The table below lists the ionisation energy, electron affinity and band gap of 8 films that contain oxygen, all calculated with PBEsol+D3(BJ) in Quantum ESPRESSO 7.5. Structural relaxation had been carried out with PBEsol before the properties were calculated.

\begin{tabular}{lrrrrr}
\hline
crystal & crystal structure & film & ionisation energy (eV) & electron affinity (eV) & band gap (eV) \\
\hline
KClO3(010) & – & 11 Å, O at the surface & 6.751 & 1.6 & 5.1 \\
Cs2O(001) & Pnnm & 10.5 Å & 1.678 & 1.3 & 0.4 \\
K2SCl2O5(010) & – & 11 Å, S at the surface & 6.309 & 2.8 & 3.5 \\
In2O3(0001) & R-3c & 12.1 Å & 6.374 & 5.1 & 1.3 \\
ZnCdO2(11-20) & P3m1 & 10.1 Å & 5.768 & 5.1 & 0.7 \\
K2SeCl2O5(010) & – & 11 Å, Se at the surface & 5.932 & 3.6 & 2.4 \\
SiGeO4(001) & P2\_1/c & 4.7 Å & 8.222 & 3.9 & 4.3 \\
GeO2(001) & P4\_12\_12 & 5.4 Å & 8.050 & 6.0 & 2.0 \\
\hline
\end{tabular}

Of the crystals listed, KClO3(010) has the largest band gap (5.1 eV), while the smallest band gap belongs to Cs2O(001) (0.4 eV). In these crystals, a larger band gap generally goes along with a higher ionisation energy. The trend does not hold for every pair. For K2SCl2O5(010) the band gap is 3.5 eV, larger than the 2.0 eV of GeO2(001), but the ionisation energy of K2SCl2O5(010) is 6.309 eV, which is lower than the 8.050 eV found for GeO2(001). Taking the 3 crystals that contain potassium as one group, their mean band gap comes to 3.7 eV, against 1.7 eV for all other crystals in the table.